Calculated minimum direct gap and formation energy of crystals that contain fluorine

I ran PBEsol calculations in VASP for 11 crystals that contain fluorine, and the table below gives the minimum direct gap and formation energy that came out of them. The mean atomic mass in the table is not a result of the calculations but follows directly from the formula.

| crystal | minimum direct gap (eV) | formation energy (eV/atom) | mean atomic mass (u) |
|---|---|---|---|
| CsRbZrF6 (P-3m1) | 6.983 | -3.4303 | 47.07 |
| RbNaMg2F6 (P4/mmm) | 6.887 | -3.2536 | 27.11 |
| CsF (rock salt) | 5.614 | -2.6744 | 75.95 |
| KNbF6 (P4_2/mcm) | 5.582 | -3.1846 | 30.75 |
| KSbF6 (Fm-3m) | 5.365 | -2.5897 | 34.36 |
| Rb2BaZnF6 (P4/mmm) | 3.869 | -2.8150 | 48.76 |
| ZnSnF6 (R-3) | 3.676 | -2.4267 | 37.26 |
| PbClF (P4/nmm) | 3.362 | -1.8212 | 87.22 |
| BaSrBr2F2 (R-3m) | 2.998 | -2.8806 | 70.46 |
| ZrPbS2F2 (P4mm) | 1.836 | -2.0261 | 66.76 |
| LiTaF3 (R-3) | 0.415 | -2.4444 | 48.98 |

No crystal in the table has a formation energy above that of PbClF, which is -1.8212 eV/atom, or below that of CsRbZrF6, which is -3.4303 eV/atom. The formation energy and the minimum direct gap broadly run against each other here, so that a higher formation energy usually comes with a smaller minimum direct gap. An example that does not follow the pattern is KSbF6, whose formation energy of -2.5897 eV/atom exceeds the -2.8806 eV/atom of BaSrBr2F2, while the minimum direct gap of KSbF6 (5.365 eV) is larger than that of BaSrBr2F2 (2.998 eV). Although the formation energy of ZnSnF6 (-2.4267 eV/atom) is close to that of LiTaF3 (-2.4444 eV/atom), the two crystals are quite far apart in minimum direct gap, with 3.676 eV against 0.415 eV.